Each row gives the calculated minimum direct gap, density, formation energy and volume per atom of one of 10 crystals that contain rubidium (PBEsol, VASP 6.6.1).

<table>
<tr><th>crystal</th><th>structure</th><th>minimum direct gap (eV)</th><th>density (g/cm³)</th><th>formation energy (eV/atom)</th><th>volume per atom (Å³)</th></tr>
<tr><td>RbBiSe2</td><td>R-3m</td><td>1.43</td><td>5.99</td><td>-0.7779</td><td>31.4</td></tr>
<tr><td>Rb3LiO2</td><td>Pn-3m</td><td>1.07</td><td>3.67</td><td>-0.9214</td><td>22.3</td></tr>
<tr><td>RbInBrCl</td><td>P4mm</td><td>2.74</td><td>4.42</td><td>-1.2917</td><td>29.6</td></tr>
<tr><td>CsRbAl2BrCl5</td><td>Imm2</td><td>2.07</td><td>3.11</td><td>-1.5161</td><td>28.3</td></tr>
<tr><td>Cs3RbBr4</td><td>Im-3m</td><td>4.18</td><td>4.46</td><td>-1.8748</td><td>37.4</td></tr>
<tr><td>RbYS2</td><td>R-3m</td><td>2.83</td><td>3.75</td><td>-1.9107</td><td>26.4</td></tr>
<tr><td>RbYSn2O6</td><td>I-42m</td><td>1.47</td><td>6.47</td><td>-2.1318</td><td>13.0</td></tr>
<tr><td>Rb4LiF5</td><td>R-3m</td><td>5.67</td><td>3.87</td><td>-2.6214</td><td>19.1</td></tr>
<tr><td>RbKTa2O6</td><td>Amm2</td><td>2.09</td><td>7.50</td><td>-2.7229</td><td>12.9</td></tr>
<tr><td>Rb2Zr2O5</td><td>P4/mmm</td><td>1.92</td><td>4.86</td><td>-2.7790</td><td>16.5</td></tr>
</table>

The volume per atom mostly rises with the formation energy: a higher formation energy tends to come with a larger volume per atom. Compare Rb3LiO2 and Cs3RbBr4: the formation energy is -0.9214 eV/atom against -1.8748 eV/atom, so higher for Rb3LiO2, but the volume per atom of Rb3LiO2, 22.3 Å³, is smaller than the 37.4 Å³ of Cs3RbBr4. Cs3RbBr4 and RbYS2 almost match in formation energy (-1.8748 eV/atom against -1.9107 eV/atom). Their volumes per atom, 37.4 Å³ and 26.4 Å³, do not. Whether every crystal here can be made is not shown by such calculations, and some exist only on paper.